This table holds distance to the site's neighbours, density of states near the Fermi level, substitution energy and change in volume per atom for 10 point defects in crystals that contain tantalum. The calculations used PBEsol as implemented in VASP.

```
crystal,crystal structure,defect,mean distance to neighbours (Å),DOS within 0.4 eV of the Fermi level (states/eV per atom),substitution energy (eV),change in volume (%)
TaMoCN,R3m,"Ge-doped, cell of 28 atoms",2.5048,0.394,2.77,4.369
KLaTa2O6,P4/mmm,"N-doped, cell of 30 atoms",1.9444,0.265,2.26,0.040
TaNb3Se8,P2/m,"Sb-doped, cell of 24 atoms",2.7898,0.539,2.06,3.700
Ta2W3CN4,P-6m2,"P-doped, cell of 40 atoms",2.3266,0.361,1.24,1.938
TaNb5C6,R32,"B-doped, cell of 24 atoms",2.1989,0.416,0.54,0.798
TaCr3CN3,P3m1,"P-doped, cell of 32 atoms",2.2875,0.501,0.54,3.211
Ta5Si3,P6_3/mcm,"Mo-doped, cell of 32 atoms",2.5964,0.616,-0.02,-0.587
TaSi2,P6_422,"Hf-doped, cell of 27 atoms",2.7196,0.287,-0.16,0.978
ZrTaC2,R-3m,"Ti-doped, cell of 28 atoms",2.2224,0.273,-0.32,-0.462
Sc3Ta3Al2N2,Amm2,"Ga-doped, cell of 30 atoms",2.9415,0.539,-0.60,-0.407
```

Of all crystals here, Ge-doped TaMoCN has the highest substitution energy (2.77 eV) and Ga-doped Sc3Ta3Al2N2 the lowest substitution energy (−0.60 eV). Crystals with a larger change in volume per atom mostly have a higher substitution energy as well. P-doped TaCr3CN3 and N-doped KLaTa2O6 break the trend. With 3.211 %, the change in volume per atom of P-doped TaCr3CN3 is larger than the 0.040 % of N-doped KLaTa2O6. The substitution energy of P-doped TaCr3CN3 is lower, though: 0.54 eV against 2.26 eV.

We treat the defects as neutral. Atoms are exchanged with the pure elements.